# Values of minimum direct gaps for crystals of space group Amm2 that contain phosphorus

The following table covers 9 crystals of space group Amm2 that contain phosphorus. It shows their calculated minimum direct gaps, obtained with HSE06@PBE in GPAW. These results rest on structures relaxed with PBE+D3(BJ), which is another method than the one used here. One column needs no calculation at all. The mean atomic mass comes straight from the chemical formula.

| crystal | minimum direct gap (eV) | mean atomic mass (u) |
|---|---|---|
| Al3B3As4P2 | 1.07 | 39.58 |
| In2B4P3N3 | 1.42 | 33.99 |
| AlBP2 | 1.54 | 24.93 |
| Al2B4PN5 | 1.74 | 16.52 |
| Ga2B4P3N3 | 1.87 | 26.47 |
| Al3B3P2N4 | 1.96 | 19.28 |
| Al2B4P3N3 | 2.07 | 19.35 |
| AlB5PN5 | 2.12 | 15.17 |
| GaB5PN5 | 2.12 | 18.73 |

Down the group, the minimum direct gap decreases at every step: Al2B4P3N3 2.07 eV, Ga2B4P3N3 1.87 eV, In2B4P3N3 1.42 eV. Compare the columns for mean atomic mass and minimum direct gap. Where the mean atomic mass is higher, the minimum direct gap is mostly smaller. The tendency does not hold everywhere. Take Al2B4P3N3 and Al2B4PN5. The mean atomic mass of Al2B4P3N3 is 19.35 u and that of Al2B4PN5 is 16.52 u, so Al2B4P3N3 has the higher mean atomic mass. Even so, the minimum direct gap of Al2B4P3N3 is larger than that of Al2B4PN5, 2.07 eV compared with 1.74 eV. Calculations of this kind do not show whether all of these crystals can be made. Some of them exist only on paper.